This report covers 16 crystals of three elements. Their band gaps were obtained from revPBE+D3 calculations carried out with SIESTA. Before these calculations, the structures had already been relaxed with PBE. The mean atomic mass is not a calculated property here. It is taken straight from the composition given by the formula.

| crystal | structure | band gap (eV) | mean atomic mass (u) |
|---|---|---|---|
| ZnSiSb2 | I-42d | 0.4 | 84.2 |
| ZnGeSb2 | I-42d | 0.0 | 95.4 |
| LiPS3 | C2/m | 1.7 | 26.8 |
| GeSnO4 | Pmn2_1 | 0.6 | 42.6 |
| GaAlN2 | Cm | 2.9 | 31.2 |
| Hg5Te3Se2 | Imm2 | 0.0 | 154.4 |
| ZnSnSb2 | I-42d | 0.0 | 106.9 |
| GaAlSb2 | Cm | 0.5 | 85.1 |
| GaAlP2 | Cm | 1.7 | 39.7 |
| GaAlAs2 | Cm | 1.1 | 61.6 |
| GeSnO4 | P2_1/c | 0.6 | 42.6 |
| AlGaBi2 | Cm | 0.0 | 128.7 |
| BaZnO2 | P3_121 | 2.5 | 58.7 |
| Cd5Se2S3 | R3m | 0.8 | 81.6 |
| GaAlN2 | P3m1 | 2.7 | 31.2 |
| AlGa5As6 | Cm | 0.6 | 68.8 |

- There is a tendency in the table: a higher mean atomic mass mostly comes with a smaller band gap.
- Compare GaAlAs2 with GeSnO4 (Pmn2_1). Although GaAlAs2 has a higher mean atomic mass (61.6 u versus 42.6 u), its band gap is larger (1.1 eV versus 0.6 eV).
- We see the same kind of deviation for Cd5Se2S3 relative to GeSnO4 (P2_1/c). Its mean atomic mass is higher (81.6 u, compared with 42.6 u for GeSnO4 (P2_1/c)), and still its band gap is larger, at 0.8 eV as opposed to 0.6 eV.
- For the 4 crystals that contain antimony, the band gap averages 0.2 eV, compared with 1.3 eV for all the others.